# Table of maximum atomic spin moment and density of states near the Fermi level for crystals that contain platinum

This table gives maximum atomic spin moment and density of states near the Fermi level for 12 crystals that contain platinum, all values calculated with PBEsol in FLEUR MaX-R8.1.

\begin{tabular}{lrr}
\hline
crystal & max. spin moment of an atom (μB) & DOS within 0.2 eV of the Fermi level (states/eV per atom) \\
\hline
NdPt3 (Cu3Au type) & 2.86 & 4.094 \\
MnNi6Pt (P4/mmm) & 3.02 & 1.567 \\
CrPt3 (Cu3Au type) & 2.65 & 1.177 \\
CoNiPt2 (Pmmm) & 1.92 & 1.162 \\
FeCo2Pt (Pmmm) & 2.67 & 0.989 \\
Fe4Co5Pt (Cmmm) & 2.61 & 0.946 \\
CoPtB (Ima2) & 0.64 & 0.856 \\
Fe4Co2NiPt (Amm2) & 2.74 & 0.842 \\
FePt (WC type) & 2.85 & 0.758 \\
Co2PdPt3Si3 (Amm2) & 1.05 & 0.714 \\
Co6NiPt (P-6m2) & 1.74 & 0.678 \\
CoPtRu2Si4 (Pm) & 0.24 & 0.293 \\
\hline
\end{tabular}

Among these crystals the maximum atomic spin moment is largest for MnNi6Pt (3.02 μB) and smallest for CoPtRu2Si4 (0.24 μB). In most cases the density of states near the Fermi level is higher where the maximum atomic spin moment is larger. The tendency does not hold for FePt and CoNiPt2: the maximum atomic spin moment of FePt is larger (2.85 μB against 1.92 μB), while its density of states near the Fermi level is lower (0.758 states/eV per atom against 1.162 states/eV per atom). The maximum atomic spin moment of NdPt3 (2.86 μB) is close to that of FePt (2.85 μB), while the density of states near the Fermi level is 4.094 states/eV per atom and 0.758 states/eV per atom respectively.

Whether each of these crystals can be made is not shown by such calculations. Some of them exist only on paper.